Minimum direct gaps for crystals of space group Cm

The minimum direct gaps below were calculated for 9 crystals of space group Cm with RPBE, using GPAW. All crystal structures had first been relaxed with PBE. Mean atomic masses are fixed by the formulas and need no calculation.

| crystal | mean atomic mass (u) | minimum direct gap (eV) |
|---|---|---|
| GaAlN2 | 31.18 | 2.87 |
| HfTi3O8 | 37.51 | 2.50 |
| AlGa2InO6 | 37.72 | 2.24 |
| AlGaInN3 | 42.26 | 1.31 |
| AlGa2InS6 | 47.36 | 1.40 |
| MgSn5O6 | 59.49 | 1.71 |
| SiGe2PbS5 | 60.09 | 1.20 |
| ZnCdSn4O6 | 62.39 | 1.45 |
| AlGa2InSe6 | 75.51 | 0.82 |

Crystals with a larger minimum direct gap mostly have a lower mean atomic mass. Compare MgSn5O6 with AlGaInN3. With 1.71 eV, MgSn5O6 has the larger minimum direct gap (against 1.31 eV), yet its mean atomic mass of 59.49 u is higher than the 42.26 u of AlGaInN3.